Table of calculated density, transverse speed of sound, elastic constant C12 and minimum optical phonon frequency for crystals of space group Pm-3m

Calculations with PET-OMat-S in UPET were carried out for 17 crystals of space group Pm-3m. The table gives the resulting density, transverse speed of sound, elastic constant C12 and minimum optical phonon frequency.

| crystal | density (g/cm³) | transverse speed of sound (km/s) | C12 (GPa) | min. optical phonon at Γ (cm⁻¹) |
|---|---|---|---|---|
| Cr3GaN | 7.10 | 3.40 | 117.99 | 92 |
| Ca3GeAs | 2.66 | 2.74 | 8.75 | -40 |
| MgIr3N | 14.78 | 2.31 | 171.16 | -154 |
| Sc3SnN | 4.99 | 3.66 | 56.69 | 143 |
| BaB6 | 4.30 | 5.42 | 7.85 | 179 |
| Ca3SeC | 2.89 | 3.82 | 12.03 | -31 |
| Sc3InB | 4.19 | 3.36 | 39.28 | 117 |
| ScRu3C | 8.82 | 4.06 | 113.16 | 126 |
| Mn3GaN | 7.65 | 3.06 | 93.56 | 148 |
| Hf3SiN4 | 11.15 | 2.88 | 98.88 | -421 |
| LiNi3C | 6.19 | 3.22 | 83.01 | 135 |
| Ta3NbC4 | 12.59 | 3.72 | 144.92 | 140 |
| Ti3CdC | 5.83 | 4.10 | 64.82 | 155 |
| TiCo3C | 7.43 | 2.98 | 136.08 | 114 |
| NiRu3Si8 | 5.48 | 3.05 | 137.14 | 86 |
| Co4N | 8.06 | 3.51 | 125.94 | 107 |
| V3CdN | 7.13 | 2.67 | 136.43 | 128 |

Crystals with a higher density tend to have a higher elastic constant C12 as well, although the relation is not strict. Not every pair follows the trend, however. Mn3GaN has a higher density than NiRu3Si8, with 7.65 g/cm³ compared with 5.48 g/cm³, but its elastic constant C12 of 93.56 GPa is lower than the 137.14 GPa of NiRu3Si8. The highest elastic constant C12 in the table belongs to MgIr3N (171.16 GPa), the lowest to BaB6 (7.85 GPa). By convention, imaginary phonon frequencies appear in the table below as negative values, and a structure with such a mode is not stable in this form.